**A table of point defects in crystals that contain nitrogen and their density of states near the Fermi level and defect formation energy**

The table below lists the density of states near the Fermi level and defect formation energy of 16 point defects in crystals that contain nitrogen. All values were calculated with PBE in VASP.

| crystal | crystal structure | defect | DOS within 0.4 eV of the Fermi level (states/eV per atom) | defect formation energy (eV) |
|---|---|---|---|---|
| In2AsN | R3m | As vacancy, cell of 27 atoms | 0.14 | -0.037 |
| GaInAsN | R3m | As-on-Ga antisite, cell of 28 atoms | 0.15 | 1.779 |
| Sc3TiN4 | Pm-3m | Ti-on-Sc antisite, cell of 32 atoms | 0.20 | 0.320 |
| Zr3CN2 | C2/m | Zr vacancy (next to 2 C and 4 N), cell of 23 atoms | 0.20 | 4.753 |
| Hf4CN3 | Cmmm | C-on-N antisite (site 2 of 2), cell of 32 atoms | 0.26 | 1.219 |
| Zr2CN | P-3m1 | Zr vacancy (next to 6 C), cell of 35 atoms | 0.30 | 8.411 |
| ZrHfTiN3 | P3m1 | Hf vacancy, cell of 23 atoms | 0.32 | 2.715 |
| TiMoN2 | P-6m2 | Ti vacancy, cell of 35 atoms | 0.32 | 2.352 |
| ZrHfN2 | I4_1/amd | Zr-on-Hf antisite, cell of 32 atoms | 0.32 | -0.032 |
| Zr2HfTiN4 | R3m | C interstitial, cell of 33 atoms | 0.33 | 4.382 |
| HfW5N6 | P-31m | W vacancy (site 3 of 3), cell of 35 atoms | 0.36 | -1.191 |
| Zr3TiN4 | P4/mmm | Zr vacancy (site 1 of 2), +0.75% biaxial strain in the (001) plane, cell of 31 atoms | 0.36 | 2.987 |
| ZrTiN2 | Pmmn | N vacancy (next to 2 Ti and 4 Zr), cell of 31 atoms | 0.41 | 2.952 |
| WMo3N4 | P-6m2 | N vacancy (next to 6 Mo), cell of 31 atoms | 0.43 | 1.313 |
| ZrMoN2 | P-6m2 | C interstitial, cell of 33 atoms | 0.43 | 1.451 |
| TiTaN2 | P-3m1 | Ti-on-Ta antisite, cell of 36 atoms | 0.55 | -1.106 |

The defect formation energy does not follow the density of states near the Fermi level in any clear way for these crystals.